Table of single layers with their minimum direct gap, electron affinity and mean nearest-neighbour distance

Below you'll find minimum direct gap, electron affinity and mean nearest-neighbour distance for 12 single layers. These are calculated values (PBE, run in CP2K).

| crystal | minimum direct gap (eV) | electron affinity (eV) | mean nearest-neighbour distance (Å) |
|---|---|---|---|
| TiSnS4 | 0.615 | 6.53 | 2.4898 |
| Bi4Sb2Se9 | 0.799 | 5.28 | 2.8922 |
| Sc2ZnSe4 | 1.232 | 4.36 | 2.5590 |
| HgGeI4 | 1.472 | 5.05 | 3.0567 |
| MgSc2Se4 | 1.855 | 4.22 | 2.5665 |
| ZnGeI4 | 2.114 | 4.24 | 2.9321 |
| InI | 2.187 | 2.78 | 3.2517 |
| CdGeI4 | 2.489 | 4.09 | 3.0460 |
| CdSnCl6 | 2.743 | 5.37 | 2.5267 |
| AgPb4ClO4 | 2.802 | 2.55 | 2.3279 |
| CdPbBr4 | 3.263 | 3.89 | 2.8757 |
| CaI2 | 4.536 | 2.89 | 3.1673 |

The electron affinity and the minimum direct gap tend to move in opposite directions here. Where the electron affinity is larger, the minimum direct gap is usually smaller. CdSnCl6 doesn't fit that tendency. Its electron affinity is larger than that of MgSc2Se4 (5.37 eV against 4.22 eV), yet its minimum direct gap is larger (2.743 eV against 1.855 eV). CdPbBr4 also goes against the trend when compared with InI. Its electron affinity is larger at 3.89 eV against 2.78 eV, while its minimum direct gap is larger at 3.263 eV against 2.187 eV.